### Calculated mean nearest-neighbour distance, density and formation energy of crystals that contain aluminium

Calculated mean nearest-neighbour distance, density and formation energy are given below for 13 crystals that contain aluminium. All values were obtained with PBE using VASP.

```
crystal              mean nearest-neighbour distance (Å)  density (g/cm³)  formation energy (eV/atom)
Sc4AlGaN6 (C2/m)                                  2.1540            4.616                      −1.431
Al3Ga5N8 (P3m1)                                   1.9277            4.958                      −0.815
ScAlGaInN4 (P1)                                   1.9774            4.948                      −0.804
Al2Ga3InN6 (P3m1)                                 1.9525            5.301                      −0.627
Al5As2P3 (Imm2)                                   2.4035            2.866                      −0.568
AlIn2N3 (Cm)                                      2.0169            5.885                      −0.358
Al5In3Au4 (P-42m)                                 2.6686            8.503                      −0.325
Al2NiCu (Imm2)                                    2.5080            5.572                      −0.315
Sc2Ta2Al3GaSi4 (C2)                               2.6778            5.961                      −0.276
AlIn2SbAs2 (P3m1)                                 2.6175            4.934                      −0.214
Al3Ga3Bi2SbAs3 (Cm)                               2.5603            5.270                      −0.182
TaAl5CuW (P4/mmm)                                 2.6858            7.660                      −0.155
Al5Mo3 (P4/mmm)                                   2.7062            5.725                      −0.127
```

On the whole, the mean nearest-neighbour distance tends to be larger where the formation energy is higher. Al2Ga3InN6 and Sc4AlGaN6 run against this trend. The formation energy of Al2Ga3InN6 is higher (−0.627 eV/atom versus −1.431 eV/atom), while its mean nearest-neighbour distance is smaller (1.9525 Å versus 2.1540 Å). Among the 5 crystals that contain nitrogen, the formation energy averages −0.807 eV/atom. Among the remaining crystals it averages −0.270 eV/atom. Al5Mo3 has the highest formation energy in the table, at −0.127 eV/atom, while Sc4AlGaN6 has the lowest, at −1.431 eV/atom.